**Crystals of space group R-3m: net spin moment per atom and density of states near the Fermi level**

We calculated the net spin moment per atom and density of states near the Fermi level of 14 crystals of space group R-3m with LDA in SIESTA, and the results are listed below. The structures used here come from an earlier relaxation with PBEsol.

| crystal | net moment per atom (μB) | DOS within 0.2 eV of the Fermi level (states/eV per atom) |
|---|---|---|
| NiPt | 0.5 | 1.59 |
| CoNiRu2 | 0.2 | 1.34 |
| MnFe3 | 1.7 | 1.23 |
| Fe2Ni2Ru | 1.0 | 1.21 |
| CoPd | 1.0 | 1.12 |
| CoNi | 1.1 | 1.09 |
| In2Co3Te2 | 0.2 | 1.09 |
| CoPt | 1.0 | 1.08 |
| CoAgW4 | 0.0 | 1.03 |
| Co3Pd2 | 1.2 | 1.02 |
| Co2Cu3 | 0.6 | 0.96 |
| CrMoN2 | 0.6 | 0.71 |
| NbCrN2 | 0.5 | 0.51 |
| TaCrN2 | 0.4 | 0.48 |

- In this table, the density of states near the Fermi level and the net spin moment per atom show no clear relation to each other.
- The density of states near the Fermi level of MnFe3, 1.23 states/eV per atom, is very close to that of Fe2Ni2Ru, 1.21 states/eV per atom. Their net spin moment per atom is not: 1.7 μB for MnFe3 and 1.0 μB for Fe2Ni2Ru.
- No crystal here goes above the net spin moment per atom of MnFe3, which is 1.7 μB, or below that of CoAgW4, which is 0.0 μB.